## Mean nearest-neighbour distance and density across a set of crystals that contain hafnium

The table below lists the mean nearest-neighbour distance and density of 15 crystals that contain hafnium, which I calculated with PET-OMat-S in UPET. I took the mean atomic mass directly from the formula, as it did not come out of the calculations.

```
crystal    structure  mean atomic mass (u)  mean nearest-neighbour distance (Å)  density (g/cm³)
HfSi3O8         Fmm2                    33                               1.6482              2.6
HfMoS5          I4mm                    62                               2.2915              3.0
HfSi3Ge3C       Pmm2                    62                               2.1969              5.1
HfNbVMoO8       Pmmm                    46                               2.0297              6.3
HfTi3CN3         R3m                    47                               2.1629              7.6
HfNbNO3         P2_1                    56                               2.0331              8.0
HfSnC2         P-4m2                    80                               2.1915              8.1
Hf3NiSi4          Pm                    88                               2.4839              9.0
HfMnGa2         Cmmm                    93                               2.7309              9.5
HfTiN         Pmn2_1                    80                               2.1503              9.5
HfTaSi2       P4/mmm                   104                               2.6156              9.6
Hf5S4           I4/m                   113                               2.6470              9.7
ZrHf2CN2       P-3m1                    81                               2.2946             11.1
Hf6GaSn        P-6m2                   157                               3.0709             12.4
ScHfIr4        F-43m                   165                               2.7628             16.3
```

- The lowest density belonged to HfSi3O8 (2.6 g/cm³) and the highest density to ScHfIr4 (16.3 g/cm³).
- Crystals with a higher density mostly had a higher mean atomic mass as well.
- HfTi3CN3 and HfMoS5 did not fit this. The density of HfTi3CN3 was higher (7.6 g/cm³ against 3.0 g/cm³), but its mean atomic mass was lower, 47 u against 62 u.
- Even with heavier atoms, HfMoS5 ended up less dense than HfTi3CN3, because its volume per atom of 34.9 Å³ was larger than the 10.3 Å³ of HfTi3CN3. Density follows directly from mean atomic mass divided by volume per atom.
- The 3 crystals that contain oxygen had a mean density of 5.6 g/cm³, against 9.2 g/cm³ for the rest.